Calculated volume per atom and band gap for crystals that contain fluorine

Here are 7 crystals that contain fluorine. The columns show volume per atom and band gap. These are calculated values. The method is PBE, and the program is the unnamed code. One column is not computed: the mean atomic mass. It is taken from the formula. Keep in mind that PBE usually gives band gaps that are too small compared with measurement.

```
crystal  structure  volume per atom (Å³)  mean atomic mass (u)  band gap (eV)
KF            P4mm                  17.3                 29.05           6.27
KF            Amm2                  19.8                 29.05           5.65
NaF           Fdd2                  15.0                 20.99           5.41
SiF2      fluorite                  13.4                 22.03           3.00
K3F2        P4/mbm                  31.5                 31.06           0.00
ScTa3F      P4/mmm                  16.9                121.36           0.00
Cu3F2        P-3m1                  11.2                 45.73           0.00
```

Compare the mean atomic mass with the band gap. Crystals with a higher mean atomic mass mostly have a smaller band gap. This is a tendency, not a rule. Not every pair fits. KF (P4mm) has the higher mean atomic mass, 29.05 u compared with 20.99 u for NaF. Its band gap, 6.27 eV, is larger than the 5.41 eV of NaF.